## Maximum shift of a host atom and maximum gap near the Fermi level across aluminium vacancies in crystals that contain arsenic

Table of maximum shift of a host atom and maximum gap near the Fermi level for 15 aluminium vacancies in crystals that contain arsenic. The calculations were done in VASP 6.6.1 with PBE.

| crystal | crystal structure | defect | max. shift of a host atom (Å) | max. gap near the Fermi level (eV) |
|---|---|---|---|---|
| Al6SbAs5 | P3m1 | Al vacancy (site 4 of 6), cell of 35 atoms | 0.56 | 0.54 |
| Al4SbAs3 | Amm2 | Al vacancy (next to 3 As and 1 Sb), cell of 31 atoms | 0.68 | 0.61 |
| Al2SbAs | P3m1 | Al vacancy (next to 3 As and 1 Sb), cell of 35 atoms | 0.43 | 0.39 |
| Al6GaAs6P | Imm2 | Al vacancy (site 3 of 6), cell of 27 atoms | 0.12 | 0.89 |
| Al5As4P | R3m | Al vacancy (site 4 of 5), cell of 29 atoms | 0.18 | 0.80 |
| Al2AsP | R3m | Al vacancy (next to 4 P), cell of 31 atoms | 0.90 | 1.06 |
| AlGa2As3 | Cm | Al vacancy (site 1 of 2), cell of 23 atoms | 0.15 | 0.28 |
| AlGaSbAs | R3m | Al vacancy, cell of 27 atoms | 0.41 | 0.43 |
| AlGa3AsP3 | R3m | Al vacancy, cell of 31 atoms | 0.32 | 0.95 |
| Al3As2P | P3m1 | Al vacancy (next to 3 As and 1 P), cell of 23 atoms | 0.10 | 1.08 |
| Al3InAs4 | P-4m2 | Al vacancy (site 2 of 2), cell of 31 atoms | 0.10 | 0.83 |
| GaAl3As4 | Pm | Al vacancy (site 3 of 6), cell of 31 atoms | 0.14 | 0.79 |
| Al3SbAs2 | P3m1 | Al vacancy (site 3 of 6), cell of 35 atoms | 0.58 | 0.29 |
| Al3Ga3AsP5 | Cm | Al vacancy (next to 1 As and 3 P), cell of 23 atoms | 0.26 | 1.21 |
| Al8AsP7 | Pmm2 | Al vacancy (site 5 of 6), cell of 31 atoms | 0.86 | 0.98 |

Sorting by maximum gap near the Fermi level leaves the maximum shift of a host atom column without any clear trend. The Al vacancy in Al2AsP and the Al vacancy in Al3As2P sit side by side in maximum gap near the Fermi level, at 1.06 eV and 1.08 eV, but come apart in maximum shift of a host atom, at 0.90 Å and 0.10 Å. Splitting the table: the 6 crystals that contain gallium average 0.23 Å in maximum shift of a host atom, the rest 0.49 Å.